**Results for crystals of three elements: minimum optical phonon frequency and bulk modulus**

For 9 crystals of three elements, the following table gives the minimum optical phonon frequency and bulk modulus as calculated with r2SCAN in the unnamed code.

| crystal | structure | min. optical phonon at Γ (cm⁻¹) | bulk modulus (GPa) |
|---|---|---|---|
| KLuTe2 | R-3m | 87.35 | 32 |
| Y3InN | Pm-3m | 113.49 | 92 |
| Al3AsN2 | I-4m2 | 148.14 | 143 |
| LuIn3C3 | P6_3/mmc | 41.51 | 124 |
| LuWO4 | Cmmm | 51.89 | 207 |
| ScWO4 | Cmmm | 115.86 | 221 |
| BaSiO3 | cubic perovskite | −130.45 | 205 |
| GaIn6Sb7 | R3 | 47.19 | 44 |
| BaTiO3 | R3m | 170.57 | 115 |

The table shows no clear relation between the minimum optical phonon frequency and the bulk modulus. The minimum optical phonon frequency ranges from −130.45 cm⁻¹ for BaSiO3 to 170.57 cm⁻¹ for BaTiO3. Whenever the table shows a negative phonon frequency, the value corresponds to an imaginary frequency and signals that this form of the structure is not stable.